## Density and mean nearest-neighbour distance of crystals that contain lithium, calculated values

The table lists the density and mean nearest-neighbour distance of 12 crystals that contain lithium, calculated with SevenNet-0 in SevenNet. The mean atomic mass column follows from the formulas and is not an outcome of the calculations.

| crystal | density (g/cm³) | mean atomic mass (u) | mean nearest-neighbour distance (Å) |
|---|---|---|---|
| LiZnAl (P4mm) | 3.17 | 33.1 | 2.74 |
| Li2GaPt (F-43m) | 8.21 | 69.7 | 2.64 |
| Li3Ni (P6_3/mmc) | 2.38 | 19.9 | 2.60 |
| Li2GePbS4 (I-4) | 3.58 | 52.7 | 2.39 |
| LiCoIrSi (P3m1) | 10.28 | 71.5 | 2.37 |
| LiNi6P4 (P-6m2) | 6.16 | 43.9 | 2.29 |
| NaLiSn4O6 (P-3m1) | 5.45 | 50.1 | 2.25 |
| NaLiO (Pnma) | 2.50 | 15.3 | 2.16 |
| LiBiO3 (R-3) | 6.71 | 52.8 | 2.13 |
| Li2SnF6 (P-31m) | 4.01 | 27.4 | 2.02 |
| LiCS2 (P2_1/c) | 1.98 | 20.8 | 1.86 |
| Li2CO3 (C2/c) | 1.98 | 12.3 | 1.50 |

As a rule, though not without exception, the crystals with a higher mean atomic mass also show a higher density. The tendency does not hold for Li2GePbS4 compared with LiNi6P4. Although the mean atomic mass of Li2GePbS4 is higher, 52.7 u as opposed to 43.9 u, its density of 3.58 g/cm³ is lower than the 6.16 g/cm³ of LiNi6P4. Although the atoms of Li2GePbS4 are heavier, it is the less dense of the two. This follows entirely from the volume per atom, which is 24.462 Å³ for Li2GePbS4 against 11.829 Å³ for LiNi6P4. Not all of the crystals considered here are necessarily obtainable, as calculations of this kind cannot show this. Some exist only as computed structures.